For 8 crystals that contain niobium, the table gives heat capacity at 300 K and density. The values come from r2SCAN calculations run in VASP.

```
crystal    structure  isobaric heat capacity at 300 K (J/(K·mol of atoms))  density (g/cm³)
NbW            Fd-3m                                                 24.12            13.70
NbMo            Cmmm                                                 23.88             9.41
NbAl            Cmmm                                                 22.96             5.92
NbSi            Cmcm                                                 22.09             6.56
Ba2TiNbO6      Fm-3m                                                 20.76             6.28
NbInO4          P2/c                                                 18.99             6.20
ScNbO4          P2/c                                                 18.71             4.78
NbGaO4          P2/c                                                 18.53             5.89
```

Heat capacity at 300 K ranges from 18.53 J/(K·mol of atoms) for NbGaO4 up to 24.12 J/(K·mol of atoms) for NbW. As a rule, the entries with a higher heat capacity at 300 K are also those with a higher density. Compare NbAl with Ba2TiNbO6. NbAl has the higher heat capacity at 300 K, 22.96 J/(K·mol of atoms) against 20.76 J/(K·mol of atoms), and still its density of 5.92 g/cm³ is lower than the 6.28 g/cm³ of Ba2TiNbO6. The 4 crystals that contain oxygen have a mean heat capacity at 300 K of 19.25 J/(K·mol of atoms), the others one of 23.26 J/(K·mol of atoms).